## Minimum optical phonon frequency and transverse speed of sound of crystals that contain beryllium

The table lists minimum optical phonon frequency and transverse speed of sound for 11 crystals that contain beryllium, calculated with PBEsol in GPAW. Unlike the other columns, mean atomic mass is fixed by the formula.

| crystal | structure | min. optical phonon at Γ (cm⁻¹) | transverse speed of sound (km/s) | mean atomic mass (u) |
|---|---|---|---|---|
| BeCd2Te2Se | P3m1 | 25.6 | 1.5 | 95 |
| NaBeBi | P6_3/mmc | 35.1 | 2.0 | 80 |
| BeCd2Se3 | P3m1 | 30.3 | 1.9 | 78 |
| BeCd2Se3 | I-4m2 | 38.9 | 2.0 | 78 |
| BeAg2PbS4 | I-42m | 45.3 | 1.8 | 70 |
| LiBeCuIr | F-43m | 180.1 | 2.6 | 68 |
| ZnBeTeS | Cm | 51.0 | 2.8 | 59 |
| K4BeSb2 | R-3m | 28.1 | 1.5 | 58 |
| Zn2BeSeS2 | P3m1 | 55.4 | 2.9 | 47 |
| CsBe4P3 | P4/mmm | 74.2 | 3.7 | 33 |
| TiBeSi | P6_3/mmc | 247.6 | 5.4 | 28 |

For the 3 crystals that contain cadmium, the mean transverse speed of sound comes to 1.8 km/s. The other crystals give 2.8 km/s. In most pairs of crystals, the one with the higher transverse speed of sound also has the higher minimum optical phonon frequency. Compare NaBeBi and BeAg2PbS4: transverse speed of sound is 2.0 km/s and 1.8 km/s, minimum optical phonon frequency is 35.1 cm⁻¹ and 45.3 cm⁻¹. So NaBeBi has the higher transverse speed of sound but the lower minimum optical phonon frequency.